Shear modulus and bulk modulus in a set of crystals that contain gold

Listed below are 9 crystals that contain gold together with their shear modulus and bulk modulus, as obtained from calculations with PET-MAD-S 1.6 in UPET.

```
crystal,structure,shear modulus (GPa),bulk modulus (GPa)
GaIn2AuP4,Pmm2,22.35,74.7
InCu2Au,P4/mmm,31.38,111.7
ZnAu,CsCl type,19.78,100.5
Cd2CuAuPb2,F222,11.00,61.1
Nb6AlAu,Pm-3,48.94,145.0
InAgAu,half-Heusler,2.53,76.7
Cu2AuAsSe4,P-42m,15.06,65.3
AuPt,WC type,32.88,175.2
Cs2AuSbBr6,P4/mmm,9.12,22.0
```

Among the entries, AuPt has the highest bulk modulus, at 175.2 GPa, and Cs2AuSbBr6 has the lowest bulk modulus, at 22.0 GPa. The shear modulus and the bulk modulus show a broad tendency to go together. Crystals with a higher shear modulus mostly also have a higher bulk modulus. Against this tendency, Cd2CuAuPb2 has a higher shear modulus than InAgAu (11.00 GPa and 2.53 GPa) but a lower bulk modulus (61.1 GPa and 76.7 GPa).